Listed here are 7 crystals of two elements with their effective hole mass, elastic constant C11, volume per atom and elastic constant C12, all calculated at the WC level using SIESTA.

| crystal | structure | hole mass (mₑ) | C11 (GPa) | volume per atom (Å³) | C12 (GPa) |
|---|---|---|---|---|---|
| SiC | P6_3mc | 0.63 | 494.5 | 10.507 | 109.3 |
| SnC | zinc blende | 0.17 | 196.2 | 16.384 | 85.3 |
| Cu2S | Pn-3m | 0.51 | 74.0 | 19.575 | 75.3 |
| MgS3 | P-42_1m | 0.62 | 102.9 | 21.715 | 62.7 |
| GeS2 | P3_121 | 0.88 | 33.2 | 22.728 | 28.1 |
| MgS | wurtzite | 0.67 | 80.5 | 23.067 | 48.8 |
| Cu2Se | Pn-3m | 0.78 | 56.7 | 23.515 | 56.9 |

On the whole, the effective hole mass is smaller where the elastic constant C12 is higher. The tendency does not hold for SiC against Cu2S: the elastic constant C12 is higher for SiC (109.3 GPa against 75.3 GPa), whereas its effective hole mass is larger (0.63 mₑ against 0.51 mₑ). At the top end, GeS2 reaches an effective hole mass of 0.88 mₑ, and at the bottom end SnC has 0.17 mₑ.